The table lists the maximum zone-centre phonon frequency without LO shift, shear modulus and density of 7 crystals that contain aluminium. All values were calculated with PET-MAD-S 1.6 in UPET 0.3.1.

| crystal | structure | max. phonon at Γ, no LO shift (cm⁻¹) | shear modulus (GPa) | density (g/cm³) |
|---|---|---|---|---|
| AlMoC | P31m | 701.1 | 102 | 6.25 |
| Sc3Al3Ga2N8 | P3m1 | 789.1 | 73 | 4.01 |
| TiTaAl6 | P-6m2 | 385.3 | 43 | 5.20 |
| Al5SbAs2P2 | Imm2 | 437.3 | 39 | 3.36 |
| Al8GaInSb10 | Cm | 324.8 | 26 | 4.48 |
| Al3Cd | P-6m2 | 308.6 | 21 | 4.57 |
| MgAl2InSi2 | Pmn2_1 | 355.8 | 19 | 3.69 |

Crystals with a higher maximum zone-centre phonon frequency without LO shift mostly have a higher shear modulus. Compare Sc3Al3Ga2N8 and AlMoC. Sc3Al3Ga2N8 has a higher maximum zone-centre phonon frequency without LO shift, 789.1 cm⁻¹ against 701.1 cm⁻¹. Yet its shear modulus is lower, 73 GPa against 102 GPa.